### Calculated density and volume per atom of crystals that contain cadmium

The following table holds calculated density and volume per atom for 11 crystals that contain cadmium. The calculations used PBE and were run in VASP. Mean atomic masses are given by the formula of each crystal and are not calculated results.

```json
[
  {"crystal": "Be3Cd2O3 (P-6m2)", "density (g/cm³)": 4.5, "volume per atom (Å³)": 13.8, "mean atomic mass (u)": 37},
  {"crystal": "CdF4 (Im-3m)", "density (g/cm³)": 4.3, "volume per atom (Å³)": 14.4, "mean atomic mass (u)": 38},
  {"crystal": "SrBe4Cd (F-43m)", "density (g/cm³)": 4.3, "volume per atom (Å³)": 15.3, "mean atomic mass (u)": 39},
  {"crystal": "CdCl3 (R-3m)", "density (g/cm³)": 3.3, "volume per atom (Å³)": 27.6, "mean atomic mass (u)": 55},
  {"crystal": "MgCd3S4 (I4/mmm)", "density (g/cm³)": 5.0, "volume per atom (Å³)": 20.2, "mean atomic mass (u)": 61},
  {"crystal": "CdGeS2 (P4/mmm)", "density (g/cm³)": 5.1, "volume per atom (Å³)": 20.4, "mean atomic mass (u)": 62},
  {"crystal": "Cd3N2 (P-6m2)", "density (g/cm³)": 7.4, "volume per atom (Å³)": 16.5, "mean atomic mass (u)": 73},
  {"crystal": "MgCd3Se4 (P4/mmm)", "density (g/cm³)": 6.1, "volume per atom (Å³)": 23.2, "mean atomic mass (u)": 85},
  {"crystal": "Cd4Se (P6/mmm)", "density (g/cm³)": 6.1, "volume per atom (Å³)": 28.8, "mean atomic mass (u)": 106},
  {"crystal": "CdHg3Se4 (I-42m)", "density (g/cm³)": 7.0, "volume per atom (Å³)": 30.6, "mean atomic mass (u)": 129},
  {"crystal": "CdW3 (Cu3Au type)", "density (g/cm³)": 16.5, "volume per atom (Å³)": 16.7, "mean atomic mass (u)": 166}
]
```

In most cases, where the mean atomic mass is higher, the volume per atom is larger too. CdW3 and CdCl3 go against this tendency: CdW3 has the higher mean atomic mass of the two (166 u against 55 u), yet its volume per atom, 16.7 Å³, is smaller than that of CdCl3, 27.6 Å³. The 3 crystals that contain selenium have a mean volume per atom of 27.5 Å³, the others one of 18.1 Å³. Of the crystals in the table, CdHg3Se4 has the largest volume per atom, 30.6 Å³, and Be3Cd2O3 the smallest volume per atom, 13.8 Å³.